## Maximum gap near the Fermi level and distance to the site's neighbours of point defects in crystals that contain sulfur

We calculated maximum gap near the Fermi level and distance to the site's neighbours for 8 point defects in crystals that contain sulfur. The method was r2SCAN+D3(BJ), and the program was the unnamed code.

```
crystal,crystal structure,defect,max. gap near the Fermi level (eV),mean distance to neighbours (Å)
Sb2S3,Pnma,"Br-doped, cell of 40 atoms",1.17,2.991
Sb2AsS2,C2/m,"Pb-doped, cell of 30 atoms",0.24,2.875
Bi2Te2S,R-3m,"Se-doped, cell of 35 atoms",0.61,2.853
Zr2Sn2SeS7,P3m1,14.3% Br,0.50,2.787
HfS2,CdI2 type,12.5% Ge,0.35,2.758
WS2,P6_3/mmc,"Lu-doped, cell of 24 atoms",0.34,2.533
MoS2,P6_3/mmc,"Ir-doped, cell of 24 atoms",0.35,2.433
Ga8Se5S3,P3m1,"Zn-doped, cell of 48 atoms",0.97,2.371
```

Br-doped Sb2S3 has the largest maximum gap near the Fermi level in the table, at 1.17 eV. Pb-doped Sb2AsS2 has the smallest, at 0.24 eV. Between the maximum gap near the Fermi level and the distance to the site's neighbours, this table shows no clear connection.